We calculated the c-axis Drude plasma energy and c-axis product of resistivity and mean free path of 13 crystals that contain palladium with PBE, using Quantum ESPRESSO 7.5, and collected the results in the table.

| crystal | structure | c-axis Drude plasma energy (eV) | c-axis product of resistivity and mean free path (×10⁻¹⁶ Ω m²) |
|---|---|---|---|
| Pd2Si | I4/mmm | 8.2 | 6.83 |
| PdRh | P4/mmm | 7.5 | 3.87 |
| PdIr | P4/mmm | 7.3 | 4.90 |
| PdPt | P4/mmm | 7.1 | 4.51 |
| NiPd | R-3m | 6.6 | 5.05 |
| CoPd | P4/mmm | 6.5 | 6.38 |
| CoPd | R-3m | 6.2 | 7.88 |
| AgPd | P4/mmm | 6.1 | 12.56 |
| CoPd | WC type | 6.0 | 7.99 |
| CuPd | CsCl type | 5.7 | 9.56 |
| FePd | R-3m | 5.6 | 11.51 |
| FeCo2Pd | P4mm | 5.4 | 13.30 |
| FePdRh2 | P4mm | 3.8 | 11.63 |

Among these crystals, PdRh has the smallest c-axis product of resistivity and mean free path (3.87 ×10⁻¹⁶ Ω m²) and FeCo2Pd the largest (13.30 ×10⁻¹⁶ Ω m²). Crystals with a larger c-axis product of resistivity and mean free path mostly have a lower c-axis Drude plasma energy. Not every pair follows this. For Pd2Si and PdPt the c-axis product of resistivity and mean free path is 6.83 ×10⁻¹⁶ Ω m² and 4.51 ×10⁻¹⁶ Ω m², and the c-axis Drude plasma energy is 8.2 eV and 7.1 eV, so Pd2Si has the larger c-axis product of resistivity and mean free path but the higher c-axis Drude plasma energy. Mean c-axis product of resistivity and mean free path: 12.15 ×10⁻¹⁶ Ω m² for the 3 crystals that contain iron, 6.95 ×10⁻¹⁶ Ω m² for all others. A similar c-axis product of resistivity and mean free path does not mean a similar c-axis Drude plasma energy. FePd and FePdRh2 have a c-axis product of resistivity and mean free path of 11.51 ×10⁻¹⁶ Ω m² and 11.63 ×10⁻¹⁶ Ω m², but a c-axis Drude plasma energy of 5.6 eV and 3.8 eV.